Results for crystals of space group I4mm: densities of states near the Fermi level

For 13 crystals of space group I4mm, the densities of states near the Fermi level were calculated with PBE using GPAW and are given below. Prior relaxation of the structures used PBEsol. Unlike the other columns, the mean atomic mass comes directly from the formula, not from the calculations.

```
crystal    mean atomic mass (u)  DOS within 0.2 eV of the Fermi level (states/eV per atom)
In2Ni3Au                  100.4                                                       0.66
Ti2TaC2N                   52.5                                                       0.34
Cd3TeSeS                   96.0                                                       0.15
BaIn2AgPd                 116.3                                                       0.59
KYIrO4                     54.9                                                       0.69
KScIrO4                    48.6                                                       0.65
BaNi2SbAs                  90.3                                                       0.70
Zr2NbCN2                   52.6                                                       0.31
TaVS5                      56.0                                                       0.57
AlCuPt                     95.2                                                       0.36
KLaIrO4                    62.0                                                       0.52
TaSbS5                     66.1                                                       0.44
CsFe2SiAs                  69.5                                                       0.76
```

At the extremes of density of states near the Fermi level lie CsFe2SiAs, with 0.76 states/eV per atom, and Cd3TeSeS, with 0.15 states/eV per atom. Knowing the density of states near the Fermi level of a crystal in this table says little about its mean atomic mass. Along the series KScIrO4 0.65 states/eV per atom, KYIrO4 0.69 states/eV per atom, KLaIrO4 0.52 states/eV per atom, where one element moves down its group, the density of states near the Fermi level does not change monotonically.